Using CP2K at the PBE level, we calculated the change in volume per atom and distance to the site's neighbours of 9 point defects in crystals that contain germanium. The results are tabulated below.

| crystal | crystal structure | defect | change in volume (%) | mean distance to neighbours (Å) |
|---|---|---|---|---|
| Ge | P6_3/mmc | 3.12% In | 1.518 | 2.610 |
| Ge3N4 | I-43d | C-doped, cell of 28 atoms | 1.066 | 1.924 |
| Si5Ge3 | P3m1 | Sb-doped, −3% biaxial strain in the (0001) plane, cell of 32 atoms | 0.991 | 2.582 |
| Hf4Co7Ge6 | Im-3m | 25% Zr | 0.507 | 2.811 |
| Si3GeSnC3 | P3m1 | 8.33% N | 0.295 | 2.040 |
| V3Ge | Pm-3n | 12.5% As | -0.207 | 2.655 |
| BaAlGe | P-6m2 | Zn-doped, +2.25% biaxial strain in the (0001) plane, cell of 24 atoms | -0.429 | 2.568 |
| ZrPtGe | half-Heusler | Ta-doped, cell of 24 atoms | -0.674 | 2.600 |
| Si3GeSn2 | P3m1 | 12.5% P | -3.281 | 2.398 |

No clear trend links the distance to the site's neighbours to the change in volume per atom across this set. In terms of distance to the site's neighbours, the extremes are Hf4Co7Ge6 with 25% Zr (2.811 Å) and C-doped Ge3N4 (1.924 Å).